This table summarises the ionisation energy, electron affinity and minimum direct gap of 8 films with (001) faces. Each value comes from a PBE calculation run in GPAW.

| crystal | crystal structure | film | ionisation energy (eV) | electron affinity (eV) | minimum direct gap (eV) |
|---|---|---|---|---|---|
| Ge(001) | P4_32_12 | 10.7 Å, H-capped | 5.1 | 4.0 | 1.163 |
| ZnS2(001) | Pa-3 | 6.0 Å | 5.2 | 3.8 | 2.014 |
| Si3Ge(001) | P2/m | 13.5 Å, H-capped | 4.4 | 3.7 | 0.693 |
| SnF2(001) | P4_12_12 | 15.0 Å | 5.6 | 2.5 | 3.382 |
| TlI(001) | rock salt | 7.1 Å | 5.2 | 2.4 | 2.816 |
| HfO2(001) | I4_1/amd | 5.3 Å | 5.9 | 2.1 | 3.958 |
| BaF2(001) | Pnma | 4.0 Å | 7.7 | 1.4 | 6.365 |
| KF(001) | rock salt | 5.4 Å | 5.9 | 0.9 | 5.030 |

The minimum direct gap and the ionisation energy broadly move together: crystals with a larger minimum direct gap mostly show a higher ionisation energy. The ionisation energy ranges from 4.4 eV for Si3Ge(001) to 7.7 eV for BaF2(001).